Screening of point defects in crystals that contain rhodium: maximum atomic spin moment and density of states near the Fermi level

This table reports calculated maximum atomic spin moment and density of states near the Fermi level for 6 point defects in crystals that contain rhodium. All values come from HSE06 calculations performed in the unnamed code.

\begin{tabular}{lrrrr}
\hline
crystal & crystal structure & defect & max. spin moment of an atom (μB) & DOS within 0.4 eV of the Fermi level (states/eV per atom) \\
\hline
Rh & fcc & Gd-doped, cell of 27 atoms & 7.0 & 0.907 \\
CrRh3 & Cu3Au type & Fe-doped, cell of 32 atoms & 3.8 & 0.727 \\
Ti2Rh & I4/mmm & Mn-doped, cell of 27 atoms & 4.1 & 0.384 \\
CuRh2Si & Heusler & Ni-doped, cell of 32 atoms & 1.3 & 0.268 \\
Rh3Se8 & R-3 & Ni-doped, cell of 33 atoms & 1.4 & 0.206 \\
Rh2WO6 & P4\_2/mnm & Cr-doped, cell of 36 atoms & 2.1 & 0.034 \\
\hline
\end{tabular}

A positive relation between density of states near the Fermi level and maximum atomic spin moment is apparent. Crystals whose density of states near the Fermi level is higher generally have a larger maximum atomic spin moment, though not in every case. An exception is Ni-doped CuRh2Si. Its density of states near the Fermi level (0.268 states/eV per atom) is higher than that of Cr-doped Rh2WO6 (0.034 states/eV per atom), yet its maximum atomic spin moment, 1.3 μB, is smaller than the 2.1 μB of Cr-doped Rh2WO6.